Point defects in crystals that contain indium: defect formation energy and outward shift of the neighbours

The following table gives the defect formation energy and outward shift of the neighbours for 7 point defects in crystals that contain indium. Every entry is the result of a SevenNet-l3i5+D3(BJ) calculation performed with SevenNet.

```
crystal    crystal structure                                               defect  defect formation energy (eV)  mean outward shift of neighbours (Å)
AlGaIn3N5                R3m            N vacancy (site 3 of 5), cell of 29 atoms                         4.447                                   0.2
ScInO3              P6_3/mmc            O vacancy (3-fold site), cell of 29 atoms                         6.503                                   0.0
Al2InN3                   Cm            N vacancy (site 5 of 6), cell of 35 atoms                         4.593                                  -0.1
Ga5InP6                   Cm            P vacancy (site 3 of 6), cell of 23 atoms                         2.807                                  -0.1
AlIn3P4                P-43m                   P-on-In antisite, cell of 32 atoms                         1.461                                  -0.2
In3As2P                 P3m1  In vacancy (next to 3 As and 1 P), cell of 23 atoms                         2.104                                  -0.3
InSb             zinc blende                         In vacancy, cell of 31 atoms                         0.909                                  -0.4
```

Looking down the table, I see that the crystals with a larger outward shift of the neighbours mostly show a higher defect formation energy too. A counterexample: the N vacancy in AlGaIn3N5 (outward shift of the neighbours 0.2 Å, defect formation energy 4.447 eV) and the O vacancy in ScInO3 (outward shift of the neighbours 0.0 Å, defect formation energy 6.503 eV). The outward shift of the neighbours of the N vacancy in AlGaIn3N5 is larger, yet its defect formation energy is lower. The mean defect formation energy is 2.124 eV for the 3 crystals that contain phosphorus and 4.113 eV for all the others. Of the crystals in the table, the O vacancy in ScInO3 has the highest defect formation energy, 6.503 eV, and the In vacancy in InSb the lowest, 0.909 eV.

All defect energies refer to neutral defects, with atoms exchanged with the pure elements.